Each row of the table is one of 6 crystals with the cubic perovskite structure. The columns give the density, lattice parameter a and formation energy from revTPSS calculations. VASP was used for all of them.

```
crystal,density (g/cm³),a (Å),formation energy (eV/atom)
PbZrO3,7.9,4.1672,-2.4622
BaBiO3,7.8,4.3844,-1.8911
ScInO3,5.2,4.0396,-1.7968
GaInO3,7.0,3.8074,-1.1799
AlInO3,6.3,3.6826,-1.9486
HfPbO3,10.2,4.1268,-2.5755
```

The formation energy and the density tend to move in opposite directions. A higher formation energy mostly comes with a lower density. One exception is BaBiO3 against AlInO3. BaBiO3 has the higher formation energy (-1.8911 eV/atom against -1.9486 eV/atom). Yet its density is higher: 7.8 g/cm³ against 6.3 g/cm³. Split the table into two groups. The 3 crystals that contain indium average 6.2 g/cm³ in density. The rest average 8.6 g/cm³. HfPbO3 has the highest density here, 10.2 g/cm³. ScInO3 has the lowest, 5.2 g/cm³.